Calculated density, mean nearest-neighbour distance and formation energy of crystals of space group P-6m2 that contain nitrogen

This section reports the density, mean nearest-neighbour distance and formation energy of 14 crystals of space group P-6m2 that contain nitrogen. The values were calculated with VASP 6.6.1, using PBE. The mean atomic mass listed for each crystal is fixed by its formula rather than computed.

```
crystal    density (g/cm³)  mean nearest-neighbour distance (Å)  mean atomic mass (u)  formation energy (eV/atom)
ZrTa2N3               12.0                                2.247                  82.5                     −1.0344
TaRuN2                12.0                                2.186                  77.5                     −0.0569
TiW2CN2               12.3                                2.174                  75.9                     −0.7555
Sc2TaBiN4              9.0                                2.262                  67.0                     −0.9789
TiWN2                 10.7                                2.161                  64.9                     −1.0058
TaNb4N5                9.3                                2.241                  62.3                     −1.0945
TaNb4CN4               9.3                                2.226                  62.1                     −0.9984
Sc2TaSbN4              7.8                                2.254                  56.1                     −0.9944
ZrMo2N3                8.4                                2.173                  54.2                     −0.6359
V4Ga2PN                6.0                                2.285                  48.5                     −0.5273
Na4IN                  2.5                                2.743                  38.8                      0.0290
Sc2GaN3                4.3                                2.101                  33.6                     −1.2197
Al3InN4                4.5                                1.998                  31.5                     −0.7495
ZnSiN2                 4.9                                1.933                  30.4                      0.0745
```

A broad positive relation between mean atomic mass and density is observed: a higher mean atomic mass mostly goes with a higher density. This does not hold for Na4IN compared with ZnSiN2. With a higher mean atomic mass, 38.8 u versus 30.4 u, Na4IN nonetheless has a lower density, 2.5 g/cm³ versus 4.9 g/cm³. Although the atoms of Na4IN are heavier, it is the less dense of the two, because they take up more room: 25.5 Å³ per atom against 10.4 Å³ for ZnSiN2. The densities range from 2.5 g/cm³ for Na4IN to 12.3 g/cm³ for TiW2CN2.